The mean nearest-neighbour distance and band gap of sheets that contain selenium

I ran r2SCAN+rVV10 calculations in VASP for 7 sheets that contain selenium, and the table below gives the mean nearest-neighbour distance and band gap that came out of them.

| crystal | mean nearest-neighbour distance (Å) | band gap (eV) |
|---|---|---|
| TaMoSeS3 | 2.4476 | 0.0 |
| ZrMoTe2Se2 | 2.6637 | 0.0 |
| Sc2SnSe4 | 2.6709 | 0.6 |
| WMoSeS3 | 2.4211 | 1.8 |
| In2SeS | 2.5833 | 2.2 |
| Al2SeS | 2.3766 | 2.3 |
| Ga2SeS | 2.3942 | 2.7 |

Among the crystals that contain molybdenum, of which there are 3, the mean band gap comes to 0.6 eV. The other crystals have a mean of 1.9 eV. The mean nearest-neighbour distance and the band gap broadly run against each other here, so that a larger mean nearest-neighbour distance usually comes with a smaller band gap. Sc2SnSe4 and TaMoSeS3 go against the trend. With a mean nearest-neighbour distance of 2.6709 Å, Sc2SnSe4 lies above TaMoSeS3 at 2.4476 Å, while its band gap is larger, at 0.6 eV against 0.0 eV.